Ionisation energy and electron affinity of films with (10-10) faces

The table below lists the ionisation energy and electron affinity of 17 films with (10-10) faces, calculated with HSE06 in VASP 6.6.1. The crystal structures were relaxed beforehand with PBEsol.

| crystal | crystal structure | film | ionisation energy (eV) | electron affinity (eV) |
|---|---|---|---|---|
| MgO(10-10) | wurtzite | 11.4 Å | 6.5 | 2.19 |
| Na3Bi(10-10) | P6_3/mmc | 4.7 Å | 3.0 | 2.41 |
| CuI(10-10) | wurtzite | 14.5 Å | 5.5 | 2.64 |
| Al2S3(10-10) | R-3c | 3.5 Å | 7.0 | 2.95 |
| ZnTe(10-10) | – | 11 Å, Te at the surface | 5.6 | 3.05 |
| Li3P(10-10) | P6_3/mmc | 14.6 Å | 4.2 | 3.32 |
| SiGe3(10-10) | P6_3mc | 10.3 Å, H-capped | 4.8 | 3.34 |
| Zn3Se2O(10-10) | – | 10 Å, O at the surface | 6.0 | 3.86 |
| Cd3TeSe2(10-10) | – | 11 Å, Te at the surface | 5.5 | 3.95 |
| AlInO3(10-10) | P6_3/mmc | 5.6 Å | 7.1 | 4.01 |
| LiSbTe2(10-10) | P-3m1 | 11.1 Å | 5.2 | 4.04 |
| Cd4TeSe3(10-10) | – | 15 Å, Te at the surface | 5.6 | 4.11 |
| CdS(10-10) | wurtzite | 14.3 Å | 6.5 | 4.11 |
| BP(10-10) | wurtzite | 11.0 Å | 5.4 | 4.16 |
| InAs(10-10) | wurtzite | 14.9 Å | 5.2 | 4.16 |
| HgS(10-10) | P3_221 | 8.3 Å | 6.3 | 4.29 |
| InN(10-10) | wurtzite | 6.1 Å | 5.7 | 4.37 |

Of all entries, InN(10-10) has the largest electron affinity (4.37 eV) and MgO(10-10) the smallest (2.19 eV). Knowing the electron affinity of a crystal in this table says little about its ionisation energy. Compare AlInO3(10-10) and LiSbTe2(10-10). Their electron affinities are close (4.01 eV and 4.04 eV), while their ionisation energies are not (7.1 eV and 5.2 eV).